Below, mean nearest-neighbour distance, density, bulk modulus and shear modulus for 14 crystals of four elements. All of it was calculated in MACE 0.3.16 at the MACE-MPA-0 level.

```json
[
  {"crystal": "Hf2Ta3WC6", "structure": "Cm", "mean nearest-neighbour distance (Å)": 2.2125, "density (g/cm³)": 14.0, "bulk modulus (GPa)": 347, "shear modulus (GPa)": 221.91},
  {"crystal": "K2Pt4Se3S3", "structure": "Cm", "mean nearest-neighbour distance (Å)": 2.5533, "density (g/cm³)": 6.6, "bulk modulus (GPa)": 29, "shear modulus (GPa)": 14.35},
  {"crystal": "Si2Ge3SnN8", "structure": "C2", "mean nearest-neighbour distance (Å)": 1.7981, "density (g/cm³)": 5.1, "bulk modulus (GPa)": 185, "shear modulus (GPa)": 88.43},
  {"crystal": "Ba2SrPb3O9", "structure": "Pm", "mean nearest-neighbour distance (Å)": 2.2991, "density (g/cm³)": 7.7, "bulk modulus (GPa)": 91, "shear modulus (GPa)": 22.26},
  {"crystal": "Mg3ZnCd2O6", "structure": "Pm", "mean nearest-neighbour distance (Å)": 2.0276, "density (g/cm³)": 4.6, "bulk modulus (GPa)": 97, "shear modulus (GPa)": 33.12},
  {"crystal": "NbIr2WO8", "structure": "Pmmm", "mean nearest-neighbour distance (Å)": 2.0346, "density (g/cm³)": 9.3, "bulk modulus (GPa)": 223, "shear modulus (GPa)": 74.29},
  {"crystal": "Al2GaAsN2", "structure": "P2_1", "mean nearest-neighbour distance (Å)": 2.0236, "density (g/cm³)": 4.4, "bulk modulus (GPa)": 124, "shear modulus (GPa)": 54.47},
  {"crystal": "Zn3CdSn2O8", "structure": "Pm", "mean nearest-neighbour distance (Å)": 2.0233, "density (g/cm³)": 6.4, "bulk modulus (GPa)": 132, "shear modulus (GPa)": 39.75},
  {"crystal": "SiGe3Sn2N8", "structure": "C2", "mean nearest-neighbour distance (Å)": 1.8539, "density (g/cm³)": 5.6, "bulk modulus (GPa)": 174, "shear modulus (GPa)": 71.62},
  {"crystal": "HfTi2Nb3C6", "structure": "C2/m", "mean nearest-neighbour distance (Å)": 2.2002, "density (g/cm³)": 7.7, "bulk modulus (GPa)": 290, "shear modulus (GPa)": 190.04},
  {"crystal": "Mg9Zn2CdO12", "structure": "C2/m", "mean nearest-neighbour distance (Å)": 2.1054, "density (g/cm³)": 4.5, "bulk modulus (GPa)": 149, "shear modulus (GPa)": 86.39},
  {"crystal": "Pd3PtSi2Ge2", "structure": "Amm2", "mean nearest-neighbour distance (Å)": 2.5195, "density (g/cm³)": 9.9, "bulk modulus (GPa)": 135, "shear modulus (GPa)": 47.86},
  {"crystal": "Zr2SiSnO8", "structure": "P-1", "mean nearest-neighbour distance (Å)": 1.9271, "density (g/cm³)": 5.4, "bulk modulus (GPa)": 197, "shear modulus (GPa)": 98.72},
  {"crystal": "CoRuSiGe", "structure": "Pmn2_1", "mean nearest-neighbour distance (Å)": 2.3789, "density (g/cm³)": 8.0, "bulk modulus (GPa)": 164, "shear modulus (GPa)": 85.65}
]
```

- Hf2Ta3WC6 has the highest shear modulus in the table, 221.91 GPa, while K2Pt4Se3S3 has the lowest, 14.35 GPa.
- As the shear modulus goes up, the bulk modulus mostly goes up with it.
- Compare Si2Ge3SnN8 and NbIr2WO8. The shear modulus of Si2Ge3SnN8 is higher (88.43 GPa against 74.29 GPa), but its bulk modulus is lower (185 GPa against 223 GPa).